A table of gap between filled and empty levels and change in volume per atom for point defects in crystals that contain oxygen

For 8 point defects in crystals that contain oxygen, the gap between filled and empty levels and change in volume per atom were calculated with r2SCAN, using the unnamed plane-wave code. The results are gathered in the table below.

| crystal | crystal structure | defect | gap between filled and empty levels (eV) | change in volume (%) |
|---|---|---|---|---|
| Sr3As2O8 | R-3m | Ge-doped, cell of 26 atoms | 0.000 | 0.3 |
| Al2Ga2GeO8 | C2/m | F-doped, cell of 26 atoms | 0.000 | 2.7 |
| CO2 | P3_121 | B-doped, cell of 54 atoms | 0.000 | 1.2 |
| ZrO2 | Pca2_1 | 12.5% Cd | 0.245 | 1.6 |
| TiO2 | I4_1/amd | As-doped, cell of 30 atoms | 0.878 | 6.0 |
| MgTa2O6 | P4_2/mnm | Ru-doped, cell of 36 atoms | 1.360 | −0.8 |
| GaBiTeO6 | P312 | Al-doped, cell of 54 atoms | 2.884 | −0.5 |
| Mg2SiO4 | spinel | Sn-doped, cell of 56 atoms | 4.754 | 2.6 |

In this table the gap between filled and empty levels and the change in volume per atom show no clear relation to each other.